**Results for elemental crystals: density of states near the Fermi level and Fermi velocity**

Calculated values of density of states near the Fermi level and Fermi velocity are given for 11 elemental crystals. All calculations were carried out in FLEUR MaX-R8.1 at the PBEsol level. The crystal structures used here had been relaxed beforehand with r2SCAN.

| crystal | DOS within 0.2 eV of the Fermi level (states/eV per atom) | mean Fermi velocity (×10⁵ m/s) |
|---|---|---|
| Cd (hcp) | 0.229 | 14.13 |
| Ag (R-3m) | 0.284 | 12.95 |
| Mg (fcc) | 0.481 | 10.86 |
| Sn (fcc) | 0.542 | 14.51 |
| W (hcp) | 0.967 | 5.31 |
| Pt (bcc) | 0.996 | 6.61 |
| Ru (fcc) | 1.069 | 6.83 |
| Zr (hcp) | 1.134 | 3.15 |
| Ti (fcc) | 1.737 | 3.36 |
| Pt (fcc) | 1.835 | 4.20 |
| Pd (P6_3/mmc) | 2.225 | 2.32 |

The highest Fermi velocity in the table is found for Sn (14.51 ×10⁵ m/s), the lowest for Pd (2.32 ×10⁵ m/s). In general, a higher Fermi velocity goes with a lower density of states near the Fermi level in this table, although the relation does not hold for every pair. An exception to this tendency is Sn: its Fermi velocity is higher than that of Ag (14.51 ×10⁵ m/s against 12.95 ×10⁵ m/s), yet its density of states near the Fermi level is higher (0.542 states/eV per atom against 0.284 states/eV per atom).